**Crystals that contain yttrium and their density, electronic permittivity and band gap**

r2SCAN calculations performed in the unnamed plane-wave code provide the density, electronic permittivity and band gap of the 9 crystals that contain yttrium collected here. The mean atomic mass is not a result of the calculations but follows directly from the chemical formula.

```
crystal              density (g/cm³)  mean atomic mass (u)  electronic relative permittivity  band gap (eV)
Lu3YO6 (Cm)                     9.14                 70.98                              4.20            4.7
YAuSO (R3m)                     6.74                 83.48                              5.68            1.8
Y2Sc2GaIn2N7 (Imm2)             6.32                 47.51                              8.67            1.6
LuY2ScO6 (Cm)                   5.82                 49.37                              3.94            4.5
LaY2Cu3O6 (C2/m)                5.16                 50.28                              4.63            2.9
Y2Sc3GaN6 (R3)                  4.50                 38.87                              6.34            1.5
YScCO (P6_3mc)                  4.36                 40.47                              7.66            1.6
NaYS2 (R-3m)                    3.23                 44.00                              4.74            2.7
KYS2 (R-3m)                     3.08                 48.03                              4.42            2.7
```

The highest density in the table belongs to Lu3YO6 (9.14 g/cm³), the lowest density to KYS2 (3.08 g/cm³). A higher density is, for most entries, accompanied by a higher mean atomic mass. Y2Sc3GaN6 and KYS2 run counter to this tendency. With 4.50 g/cm³, Y2Sc3GaN6 has a higher density than KYS2 with 3.08 g/cm³, but a lower mean atomic mass: 38.87 u compared with 48.03 u. The lower density of KYS2 compared with Y2Sc3GaN6, despite its heavier atoms, follows from its volume per atom of 25.884 Å³, against 14.333 Å³. Density being mean atomic mass over volume per atom, no other factor is involved.